Below are minimum direct gap and bulk modulus of 9 crystals of two elements. We calculated them with VASP at the optB88-vdW level. The column for mean atomic mass comes from the formula alone.

| crystal | minimum direct gap (eV) | mean atomic mass (u) | bulk modulus (GPa) |
|---|---|---|---|
| CO2 (Cmce) | 7.05 | 14.7 | 12.18 |
| CO2 (Pa-3) | 6.75 | 14.7 | 13.20 |
| Li2S (antifluorite) | 4.31 | 15.3 | 41.67 |
| Li2Se (antifluorite) | 3.44 | 31.0 | 34.56 |
| GeO2 (rutile) | 1.08 | 34.9 | 219.77 |
| YN (rock salt) | 0.64 | 51.5 | 165.52 |
| InP (wurtzite) | 0.37 | 72.9 | 60.09 |
| GeTe (R3m) | 0.83 | 100.1 | 34.43 |
| TlI (Cmcm) | 2.07 | 165.6 | 16.80 |

Where the minimum direct gap is larger, the bulk modulus is usually lower. An example against the trend: Li2S has a minimum direct gap of 4.31 eV, GeTe one of 0.83 eV. The bulk modulus of Li2S is 41.67 GPa, which is higher than 34.43 GPa for GeTe.